**Crystals of three elements: effective hole mass and density**

Listed below are 11 crystals of three elements with their effective hole mass and density, as computed with rVV10 in Quantum ESPRESSO 7.5.

| crystal | structure | hole mass (mₑ) | density (g/cm³) |
|---|---|---|---|
| HgPbS2 | P3m1 | 0.7 | 6.260 |
| ZrBrN | Pmmn | 0.7 | 4.704 |
| Sc2Ge2Te5 | P-3m1 | 0.8 | 5.411 |
| SiGeP2 | P3m1 | 0.4 | 2.842 |
| YSiTe3 | P-31m | 0.5 | 4.936 |
| Rb2CaH4 | I4/mmm | 1.4 | 2.473 |
| SrCaS2 | P4/mmm | 0.5 | 3.115 |
| SrCaTe2 | P4/mmm | 0.3 | 4.487 |
| Bi2TeSe2 | R-3m | 0.2 | 7.337 |
| MgHfAs2 | I-42d | 1.3 | 5.161 |
| ZrIN | Pmmn | 0.4 | 5.217 |

The density is highest for Bi2TeSe2, at 7.337 g/cm³, and lowest for Rb2CaH4, at 2.473 g/cm³. Among the crystals listed, the effective hole mass gives no clear indication of the density. The mean density is 3.358 g/cm³ for the 3 crystals that contain calcium and 5.233 g/cm³ for the rest.